Distance to the site's neighbours and substitution energy in indium-doped crystals

Here we compare distance to the site's neighbours and substitution energy for 7 indium-doped crystals. The values come from calculations with PBE, run in VASP.

| crystal | crystal structure | defect | mean distance to neighbours (Å) | substitution energy (eV) |
|---|---|---|---|---|
| HfZn2 | cubic Laves | In-doped, cell of 24 atoms | 2.71 | 0.36 |
| Pt4SiGe | Cmmm | In-doped, cell of 24 atoms | 2.67 | 0.83 |
| CaPt2 | cubic Laves | In-doped, cell of 24 atoms | 2.73 | 0.53 |
| Si5GeN8 | Pm | In-doped, cell of 28 atoms | 2.04 | 5.92 |
| Mg3ZnO4 | C2/m | In-doped, cell of 32 atoms | 2.26 | 2.31 |
| Zr2AlN | P6_3/mmc | In-doped, cell of 32 atoms | 3.15 | 0.15 |
| Mg2Cd4SeS5 | P3m1 | In-doped, cell of 36 atoms | 2.72 | 2.36 |

As a rule, a larger distance to the site's neighbours goes with a lower substitution energy. Some crystals may not follow it. One exception is In-doped Mg2Cd4SeS5 compared with In-doped Pt4SiGe. The distance to the site's neighbours of In-doped Mg2Cd4SeS5 is larger (2.72 Å against 2.67 Å). Its substitution energy, 2.36 eV, is still higher than the 0.83 eV of In-doped Pt4SiGe. Distance to the site's neighbours spans from 2.04 Å for In-doped Si5GeN8 to 3.15 Å for In-doped Zr2AlN. So In-doped Zr2AlN has the largest distance to the site's neighbours and In-doped Si5GeN8 the smallest distance to the site's neighbours.

For these defects, the charge is zero. Their energies are given for exchange of atoms with the pure elements.